# Longitudinal speed of sound, volume per atom and transverse speed of sound for a set of crystals that contain copper

The longitudinal speed of sound, volume per atom and transverse speed of sound given below were computed for 17 crystals that contain copper at the PET-OMat-S level, with UPET used for all runs.

| crystal | longitudinal speed of sound (km/s) | volume per atom (Å³) | transverse speed of sound (km/s) |
|---|---|---|---|
| Cu2WSnO6 (R-3) | 6.1 | 11.44 | 3.2 |
| NiCu (P4/mmm) | 5.4 | 11.19 | 2.7 |
| TiTaCu (P4/nmm) | 4.4 | 15.73 | 2.1 |
| CuAgSnBi (P3m1) | 2.9 | 23.15 | 1.3 |
| TiAl5Cu (P4/mmm) | 6.4 | 16.00 | 3.4 |
| CoCu5AgPt (Pmm2) | 4.4 | 13.00 | 2.1 |
| MgCu3HgS5 (R3m) | 4.3 | 20.22 | 1.8 |
| Nb2CoCu (Pm) | 5.5 | 14.67 | 2.7 |
| CoCuRu2 (Pmm2) | 5.6 | 12.70 | 3.0 |
| GaCuAg5Sn (Amm2) | 3.2 | 17.75 | 1.2 |
| Cu2Ir (CdI2 type) | 4.8 | 12.99 | 2.5 |
| InNi2Cu (I4/mmm) | 4.9 | 13.29 | 2.5 |
| Co2CuPt (Pmmm) | 4.8 | 12.47 | 2.6 |
| BaGa4Cu3 (P4/mmm) | 3.6 | 19.33 | 1.8 |
| AlIn3Cu2Au2Te8 (C2) | 3.3 | 31.93 | 1.6 |
| Cu3Pt2 (R-3m) | 4.4 | 13.60 | 2.2 |
| AlCuO2 (R-3m) | 7.3 | 10.20 | 3.9 |

Of all entries, AlCuO2 has the highest transverse speed of sound, at 3.9 km/s, while GaCuAg5Sn has the lowest transverse speed of sound, at 1.2 km/s. Where a crystal has a higher longitudinal speed of sound than another, its transverse speed of sound is in most cases higher as well. A counterexample is given by InNi2Cu and Co2CuPt. Although InNi2Cu has the higher longitudinal speed of sound (4.9 km/s against 4.8 km/s), a lower transverse speed of sound is obtained for it (2.5 km/s against 2.6 km/s). A mean transverse speed of sound of 1.5 km/s is obtained for the 3 crystals that contain silver, compared with 2.6 km/s for the others. Not all of these crystals are necessarily accessible in practice. Such calculations cannot show this, and some of the structures are hypothetical.